### Crystals that contain scandium: refractive index and transverse speed of sound

The table lists the refractive index and transverse speed of sound of 11 crystals that contain scandium. All values were calculated with PBEsol in VASP.

```
crystal	long-wavelength refractive index	transverse speed of sound (km/s)
Sc2Si2O7 (C2/m)	1.9	4.63
ScGaO3 (C2/m)	2.0	3.76
ScAl2InO6 (R3)	2.1	4.44
ScNbGe2O8 (I-4m2)	2.2	4.09
LaScAl2O6 (P4/mmm)	2.4	4.82
ScAlGa2N4 (P-4m2)	2.4	3.87
YScAl2N4 (P-42m)	2.5	3.47
YScAlGaN4 (Pm)	2.5	2.99
ScAl2InN4 (P2/m)	2.8	5.14
YScAl2N4 (R-3m)	2.9	5.16
Sc2GaIn3N6 (C2/m)	3.1	3.92
```

Among these crystals, the refractive index of Sc2GaIn3N6 is highest, at 3.1. The refractive index of Sc2Si2O7 is lowest, at 1.9. In this table, the transverse speed of sound says little about the refractive index. The 5 crystals that contain oxygen have a mean refractive index of 2.1. The others have a mean of 2.7.